**Computed values of Young's modulus, density, Debye temperature and volume per atom for crystals of space group Cmmm**

The table lists the Young's modulus, density, Debye temperature and volume per atom of 9 crystals of space group Cmmm, calculated with PBEsol in VASP.

```
crystal   Young's modulus (GPa)  density (g/cm³)  elastic Debye temperature (K)  volume per atom (Å³)
Sn                           38            7.070                            155                27.881
Pb4TeSe3                     73            8.355                            199                29.646
Sn4TeSe3                     75            6.336                            237                27.499
Al3Ga                        58            3.818                            312                16.381
Ge4TeSe3                    113            6.026                            325                22.562
Al3Ni2Ru                    206            6.760                            492                12.258
FeCo                        254            8.755                            500                10.884
ZrHf3N4                     411           12.384                            534                11.444
TiAl3                       150            3.362                            553                15.906
```

Crystals with a higher Debye temperature generally have a higher Young's modulus as well. Contrary to this tendency, the Young's modulus of TiAl3 (150 GPa) is lower than that of FeCo (254 GPa), even though the Debye temperature of TiAl3 (553 K) is higher than that of FeCo (500 K). The mean Debye temperature is 254 K for the 3 crystals that contain selenium and 424 K for the rest.